This table covers minimum direct gap, density and mean nearest-neighbour distance for 13 crystals that contain barium. The numbers come from calculations. They were run in SIESTA with AM05.

\begin{tabular}{lrrrr}
\hline
crystal & structure & minimum direct gap (eV) & density (g/cm³) & mean nearest-neighbour distance (Å) \\
\hline
BaMg2Bi2 & P-3m1 & 0.58 & 5.931 & 3.0868 \\
BaSrH4 & P4/mmm & 1.00 & 3.393 & 2.5989 \\
BaSr2Sn3O9 & P4/mmm & 1.28 & 6.461 & 2.2204 \\
Ba2PCl & R-3m & 1.46 & 4.026 & 3.2193 \\
BaMg2Sb2 & P-3m1 & 1.58 & 4.458 & 3.0190 \\
BaSrTi2O6 & P4/mmm & 2.02 & 5.642 & 2.1235 \\
BaO & rock salt & 2.04 & 5.996 & 2.7689 \\
BaTiO3 & P4mm & 2.23 & 6.037 & 2.0879 \\
BaTe & rock salt & 2.43 & 5.165 & 3.4920 \\
BaS & rock salt & 2.43 & 4.342 & 3.1877 \\
BaSe & rock salt & 2.47 & 5.033 & 3.2921 \\
BaTi2PbO6 & Amm2 & 2.48 & 7.051 & 2.0401 \\
BaZnF4 & Cmc2\_1 & 5.04 & 5.109 & 2.1195 \\
\hline
\end{tabular}

In this set, the density does not follow the minimum direct gap in any clear way. BaZnF4 has the largest minimum direct gap in the table, at 5.04 eV. BaMg2Bi2 has the smallest, at 0.58 eV.